### Calculated effective hole mass and volume per atom of crystals of two elements

Below are calculated effective hole mass and volume per atom for 7 crystals of two elements. The values come from PW91 calculations run in GPAW.

\begin{tabular}{lrrr}
\hline
crystal & structure & hole mass (mₑ) & volume per atom (Å³) \\
\hline
InP & zinc blende & 0.09 & 26.237 \\
Si2Ge & P3m1 & 0.16 & 21.470 \\
MgTe & wurtzite & 0.46 & 34.265 \\
Mg3As2 & Pn-3m & 0.50 & 23.946 \\
ZrO2 & fluorite & 0.71 & 11.036 \\
Al4C3 & R-3m & 0.72 & 11.682 \\
MgO & wurtzite & 1.03 & 12.134 \\
\hline
\end{tabular}

A larger volume per atom mostly goes with a smaller effective hole mass. Compare MgO and ZrO2: volume per atom 12.134 Å³ and 11.036 Å³, effective hole mass 1.03 mₑ and 0.71 mₑ. Despite the larger volume per atom, MgO has the larger effective hole mass. MgTe has the largest volume per atom in the table (34.265 Å³), and ZrO2 has the smallest volume per atom (11.036 Å³).